Mean nearest-neighbour distance and electron–phonon coupling constant in a set of crystals of space group P-6m2

Here we look at 9 crystals of space group P-6m2. Their mean nearest-neighbour distance and electron–phonon coupling constant were calculated with r2SCAN in the unnamed code and are given in the table. The mean atomic mass simply follows from each formula and does not come from the calculations.

| crystal | mean nearest-neighbour distance (Å) | electron–phonon coupling λ | mean atomic mass (u) |
|---|---|---|---|
| Ti2CN | 2.04 | 0.470 | 30 |
| V2CN | 1.97 | 0.478 | 32 |
| VMoN2 | 2.10 | 0.323 | 44 |
| TiNb2N3 | 2.19 | 0.473 | 46 |
| Nb2SiC | 2.37 | 0.492 | 56 |
| TaNbCN | 2.23 | 0.567 | 75 |
| InCu6Sn | 2.60 | 0.338 | 77 |
| Ta3MoN4 | 2.21 | 0.632 | 87 |
| InAg6Sn | 2.94 | 0.364 | 110 |

Of the crystals in the table, Ta3MoN4 has the largest electron–phonon coupling constant, at 0.632, and VMoN2 has the smallest electron–phonon coupling constant, at 0.323. Knowing the electron–phonon coupling constant of a crystal here tells us little about its mean atomic mass. Averaged over the 6 crystals that contain nitrogen, the electron–phonon coupling constant is 0.490. For the rest it is 0.398.